### Crystals of space group P3m1 that contain selenium: lattice parameter a and density of states near the Fermi level

The table lists the lattice parameter a and density of states near the Fermi level of 17 crystals of space group P3m1 that contain selenium, calculated with PBE+D3(BJ) in GPAW.

| crystal | a (Å) | DOS within 0.2 eV of the Fermi level (states/eV per atom) |
|---|---|---|
| LiGaSb2Se5 | 3.9072 | 0.215 |
| Sn2TeSe3 | 3.8685 | 0.513 |
| TiPtTe2Se2 | 3.7822 | 0.377 |
| NiTeSe | 3.7027 | 0.478 |
| HfTiPtSe6 | 3.6600 | 0.226 |
| TiSnSe3S | 3.6332 | 0.162 |
| Hf2TaSe3S3 | 3.5704 | 0.290 |
| TiSnSeS3 | 3.5542 | 0.605 |
| Os2TeSe3 | 3.4982 | 0.740 |
| TaBiSe2S2 | 3.4874 | 0.702 |
| PtMoTe2Se2 | 3.4640 | 0.462 |
| TaWTe2Se2 | 3.4275 | 0.544 |
| TiGeSeS3 | 3.4158 | 0.135 |
| Ti2TeSeS2 | 3.4132 | 0.375 |
| HfReSeS3 | 3.3976 | 0.473 |
| Ti2SeS3 | 3.3867 | 0.221 |
| TiMo2Se3S3 | 3.2635 | 0.163 |

The largest lattice parameter a belongs to LiGaSb2Se5 and the smallest lattice parameter a to TiMo2Se3S3. Sorting by lattice parameter a leaves the density of states near the Fermi level without a recognizable pattern. Crystals that contain sulfur, 9 in total, average 3.4580 Å in lattice parameter a. The remaining crystals average 3.6638 Å.